**Results for volume per atom and formation energy of crystals of space group F-43m**

Calculated values of the volume per atom and formation energy are reported here for 14 crystals of space group F-43m. All calculations were carried out in Quantum ESPRESSO at the PBEsol level.

```
crystal     volume per atom (Å³)  formation energy (eV/atom)
Mg2CdPb                   23.888                       0.020
TaAlCoAg                  14.577                       0.002
InBSBr4                   29.116                      -0.012
TaAlAgIr                  15.633                      -0.271
GaNi4CuSe8                18.326                      -0.314
MgZrAlIr                  16.322                      -0.642
Zr4CuAuSe8                23.218                      -1.059
Al6GaBN8                  10.000                      -1.227
InBTeF4                   15.104                      -1.945
LiTlGeF6                  14.298                      -2.454
BaSrHfPbO6                14.655                      -2.599
KSrTaNbO6                 12.752                      -2.869
NaCaHfNbO6                12.910                      -2.954
BaMgHfTiO6                12.806                      -2.981
```

Of all entries, InBSBr4 has the largest volume per atom, at 29.116 Å³, while Al6GaBN8 has the smallest, at 10.000 Å³. Crystals with a larger volume per atom tend to have a higher formation energy as well. An exception is found in Zr4CuAuSe8 and TaAlCoAg: the volume per atom of Zr4CuAuSe8 is larger (23.218 Å³ against 14.577 Å³), yet its formation energy is lower (-1.059 eV/atom against 0.002 eV/atom).